## Data on crystals of two elements: volumes per atom

Calculations with PBEsol+rVV10 in VASP provided the volumes per atom for the 12 crystals of two elements in the following table. No calculation is needed for the mean atomic mass, which is determined by the formula.

| crystal | structure | volume per atom (Å³) | mean atomic mass (u) |
|---|---|---|---|
| NiO | rock salt | 8.67 | 37.35 |
| Cu2O | Pn-3m | 12.56 | 47.70 |
| Ni2Si | P6_3/mmc | 10.59 | 48.49 |
| GaP | wurtzite | 20.00 | 50.35 |
| WO3 | P4/nmm | 13.89 | 57.96 |
| BeTe | zinc blende | 22.01 | 68.31 |
| Eu2O3 | P-3m1 | 13.93 | 70.38 |
| LaP | rock salt | 26.58 | 84.94 |
| TaN | NiAs type | 10.60 | 97.48 |
| YSb | rock salt | 28.52 | 105.33 |
| InPd | CsCl type | 17.04 | 110.62 |
| ErBi | rock salt | 30.55 | 188.12 |

There is a tendency for the mean atomic mass to be higher where the volume per atom is larger. For GaP and TaN, the tendency is reversed. Although GaP has the larger volume per atom (20.00 Å³ against 10.60 Å³), its mean atomic mass of 50.35 u is lower than that of TaN, 97.48 u. Among these crystals, the largest volume per atom belongs to ErBi, at 30.55 Å³, and the smallest to NiO, at 8.67 Å³. A mean volume per atom of 12.26 Å³ holds for the 4 crystals that contain oxygen, against 20.74 Å³ for all others.